# Calculated density of states near the Fermi level and lattice parameter c for crystals of the NiAs type

This table records the density of states near the Fermi level and lattice parameter c obtained for 9 crystals of the NiAs type. All values were calculated with LDA in GPAW.

```
crystal  DOS within 0.2 eV of the Fermi level (states/eV per atom)   c (Å)
VS                                                            0.68  6.0168
CoBi                                                          0.76  5.2035
HfN                                                           0.25  5.3510
RhB                                                           0.13  4.0600
PdSb                                                          0.43  5.5225
CoPd                                                          1.01  8.3272
NbS                                                           0.64  6.5444
TiN                                                           0.34  5.0308
TaS                                                           0.59  6.5972
```

The calculated density of states near the Fermi level was highest for CoPd (1.01 states/eV per atom) and lowest for RhB (0.13 states/eV per atom). A higher density of states near the Fermi level generally went together with a larger lattice parameter c. CoBi and TaS did not follow this tendency. CoBi had the higher density of states near the Fermi level of the two (0.76 states/eV per atom against 0.59 states/eV per atom), but its lattice parameter c of 5.2035 Å was smaller than the 6.5972 Å of TaS. For VS 0.68 states/eV per atom, NbS 0.64 states/eV per atom, TaS 0.59 states/eV per atom, in which one element moved down its group, the density of states near the Fermi level went down at every step.